Listed here are 9 crystals of three elements with their density of states near the Fermi level and Fermi velocity, as calculated with r2SCAN+SOC in the unnamed plane-wave code. Before these calculations I relaxed the crystal structures with a different method, PBEsol. I did not calculate the mean atomic mass: it follows from the formula alone.

```
crystal  structure  DOS within 0.2 eV of the Fermi level (states/eV per atom)  mean atomic mass (u)  mean Fermi velocity (×10⁵ m/s)
TaNbW2        P2/m                                                       0.69                 160.4                           5.690
TaNbN2       P-6m2                                                       0.17                  75.5                           4.506
NbAlMo        P3m1                                                       0.47                  71.9                           4.258
GaInTe2       R-3m                                                       0.41                 109.9                           9.238
Al2RhOs    Heusler                                                       0.28                  86.8                           8.319
TiTaW2        P2/m                                                       1.05                 149.1                           3.927
Al2CuAg      P-6m2                                                       0.23                  56.3                           8.979
Ni2SbAs      P-6m2                                                       0.45                  78.5                           6.202
ZrTaCu        I4mm                                                       0.85                 111.9                           3.410
```

On the whole, the density of states near the Fermi level is higher where the mean atomic mass is higher. Al2RhOs has a higher mean atomic mass than NbAlMo (86.8 u against 71.9 u), yet its density of states near the Fermi level is lower: 0.28 states/eV per atom against 0.47 states/eV per atom. Compare GaInTe2 and ZrTaCu: similar mean atomic mass, 109.9 u and 111.9 u, but distinctly different density of states near the Fermi level, 0.41 states/eV per atom and 0.85 states/eV per atom.